Maximum atomic spin moment and distance to the site's neighbours of point defects in crystals that contain zinc

For 8 point defects in crystals that contain zinc, maximum atomic spin moment and distance to the site's neighbours were calculated with PBE, using VASP 6.6.1. The table gives the results.

```
crystal   crystal structure                                             defect  max. spin moment of an atom (μB)  mean distance to neighbours (Å)
ZnCdO2                 P3m1                         Cu-doped, cell of 32 atoms                             0.575                            2.046
MgZnGeO4               C2/m                                            4.17% N                             0.383                            1.788
ZnGeO3                  R-3                         Al-doped, cell of 40 atoms                             0.070                            1.934
ZnS                wurtzite                                             25% Fe                             3.337                            2.338
MgZn3O4                Amm2                         Mn-doped, cell of 32 atoms                             4.333                            2.050
MgZnO2                 P3m1  16.7% N, +2.4% biaxial strain in the (0001) plane                             0.427                            2.016
ZnSiN2                 P3m1                         Cu-doped, cell of 36 atoms                             0.320                            1.999
ZnBe3O4                Amm2                          N-doped, cell of 32 atoms                             0.500                            1.812
```

As a rule, where the maximum atomic spin moment is larger, the distance to the site's neighbours is larger too. MgZnGeO4 with 4.17% N and Al-doped ZnGeO3 go against this. MgZnGeO4 with 4.17% N has the larger maximum atomic spin moment (0.383 μB against 0.070 μB), yet its distance to the site's neighbours is smaller: 1.788 Å against 1.934 Å. Also against the tendency: N-doped ZnBe3O4 has a larger maximum atomic spin moment than Cu-doped ZnSiN2 (0.500 μB and 0.320 μB), while its distance to the site's neighbours is smaller (1.812 Å and 1.999 Å). The distance to the site's neighbours ranges from 1.788 Å for MgZnGeO4 with 4.17% N to 2.338 Å for ZnS with 25% Fe.